This table collects calculated formation energy and maximum atomic spin moment for 7 crystals of space group C2/m, obtained with PBE+U in VASP. Values of mean atomic mass follow from each formula and are not outputs of the calculations.

\begin{tabular}{lrrr}
\hline
crystal & mean atomic mass (u) & formation energy (eV/atom) & max. spin moment of an atom (μB) \\
\hline
NiPbBiO5 & 69 & -1.164 & 1.78 \\
RbLaNiO3 & 55 & -2.245 & 1.62 \\
Cs2Ni2O3F2 & 52 & -1.675 & 2.02 \\
V2Cr2TlO10 & 38 & -1.967 & 1.95 \\
MgMn3Ge2O8 & 33 & -2.185 & 4.61 \\
Cr2Si2O7 & 25 & -2.777 & 2.94 \\
Li4Cr3NiO8 & 23 & -2.195 & 2.93 \\
\hline
\end{tabular}

Where the maximum atomic spin moment is larger, the mean atomic mass is usually lower. MgMn3Ge2O8 has a larger maximum atomic spin moment than Li4Cr3NiO8 (4.61 μB against 2.93 μB), yet its mean atomic mass is higher: 33 u against 23 u. Averaged over the 4 crystals that contain nickel, the maximum atomic spin moment is 2.09 μB, compared with 3.17 μB for the rest.